Crystals of space group P4mm: maximum atomic spin moments

The following values of maximum atomic spin moments were calculated for 16 crystals of space group P4mm with r2SCAN, using VASP 6.6.1. The crystal structures had been relaxed beforehand with PBE+U. Unlike the other columns, the mean atomic mass follows directly from the formula.

| crystal | mean atomic mass (u) | max. spin moment of an atom (μB) |
|---|---|---|
| LiMn2SbO6 | 33.46 | 2.8 |
| KV2FeO6 | 29.28 | 3.9 |
| NaTi2FeO6 | 27.06 | 4.0 |
| Ba2Sr3Cr5O15 | 41.50 | 2.2 |
| KV2BiO6 | 44.60 | 1.0 |
| NaV2SbO6 | 34.26 | 1.0 |
| La3ScMn2O8 | 49.97 | 4.3 |
| TlCo2BiO6 | 62.72 | 2.8 |
| Na2MnCuF6 | 27.85 | 4.5 |
| K2MnCuF6 | 31.07 | 4.5 |
| NaTi2CoO6 | 27.37 | 1.8 |
| TlFeSn2O6 | 59.36 | 3.8 |
| SrCa3Mn2O8 | 31.84 | 2.7 |
| K2NiCuF6 | 31.44 | 1.8 |
| NaCo2BiO6 | 44.58 | 3.0 |
| Na2NiCuF6 | 28.22 | 1.8 |

Na2MnCuF6 and Na2NiCuF6 have nearly the same mean atomic mass (27.85 u and 28.22 u), but their maximum atomic spin moment differs clearly: 4.5 μB against 1.8 μB. Within this set, the maximum atomic spin moment does not follow the mean atomic mass in any clear way. The mean maximum atomic spin moment is 3.8 μB among the 5 crystals that contain manganese and 2.5 μB among the others.